This table holds calculated band gap, electron affinity and mean nearest-neighbour distance for 13 films that contain lithium. The method was PBEsol, run in GPAW.

```
crystal            crystal structure                     film  band gap (eV)  electron affinity (eV)  mean nearest-neighbour distance (Å)
Li2AlCuAs2(11-20)                R3m                    4.1 Å            1.1                    2.74                                 2.43
Li3ICl2(100)                  I4/mmm                    7.8 Å            3.3                    1.92                                 2.49
Li2S(11-20)                 P6_3/mmc                    7.8 Å            3.3                    1.77                                 2.31
LiAsSe2(010)                      Cc                   10.8 Å            0.8                    4.45                                 2.45
LiBeAs(100)                   P4/nmm                    3.7 Å            1.4                    2.50                                 2.29
Na2Li2TeSe(11-20)                R3m                    9.4 Å            2.3                    2.22                                 2.70
LiInTe2(11-20)                  P3m1                    6.8 Å            1.2                    4.19                                 2.69
RbLiSe(100)                   P4/nmm                   16.0 Å            2.1                    1.86                                 2.83
Na3Li2Cl5(001)                     –  14 Å, Li at the surface            4.9                    2.27                                 2.61
Na2Li3I5(001)                      –  15 Å, Na at the surface            4.1                    1.54                                 2.95
LiC(010)                        Immm                   16.9 Å            2.6                    3.59                                 1.72
Li2Se(111)              antifluorite                    3.4 Å            3.1                    1.58                                 2.55
Li3Bi(0001)                 P6_3/mmc                   16.9 Å            0.6                    2.42                                 2.73
```

Of all the crystals here, LiAsSe2(010) has the largest electron affinity: 4.45 eV. At the other end sits Na2Li3I5(001), with 1.54 eV. Compare the electron affinity with the band gap. In most cases the crystal whose electron affinity is larger has the smaller band gap. Compare Na3Li2Cl5(001) and Li2Se(111). Na3Li2Cl5(001) has the larger electron affinity, 2.27 eV against 1.58 eV. But its band gap, 4.9 eV, is larger than the 3.1 eV of Li2Se(111). LiInTe2(11-20) and Li3Bi(0001) also break the pattern. LiInTe2(11-20) has the larger electron affinity, at 4.19 eV against 2.42 eV. Yet its band gap is larger: 1.2 eV against 0.6 eV. The mean electron affinity is 3.23 eV for the 3 crystals that contain arsenic, and 2.34 eV for the rest.